### Table of band gap and mean nearest-neighbour distance for crystals of space group R3m that contain selenium

Calculated here with r2SCAN+D3(BJ) in VASP: band gap and mean nearest-neighbour distance of 12 crystals of space group R3m that contain selenium, one row per crystal. Caveat: calculations of this kind say nothing about whether each of these crystals can be made. Some exist only on paper.

| crystal | band gap (eV) | mean nearest-neighbour distance (Å) |
|---|---|---|
| BiSb3Te3Se3 | 0.16 | 2.9576 |
| InSbTe2Se | 0.36 | 2.9207 |
| InBi3Se6 | 0.80 | 2.8417 |
| NaGaSeS | 0.82 | 2.6188 |
| HfSeS | 0.54 | 2.5961 |
| NbVSe4 | 0.00 | 2.5484 |
| In8SeS7 | 1.16 | 2.5306 |
| W4Se7S | 1.14 | 2.4869 |
| TiSeS | 0.24 | 2.4765 |
| MoSeS | 0.92 | 2.4452 |
| WMo3Se4S4 | 0.95 | 2.4429 |
| ReSeS | 0.00 | 2.4284 |

Range of mean nearest-neighbour distance: from 2.4284 Å for ReSeS up to 2.9576 Å for BiSb3Te3Se3. No clear relation between mean nearest-neighbour distance and band gap shows up in this table.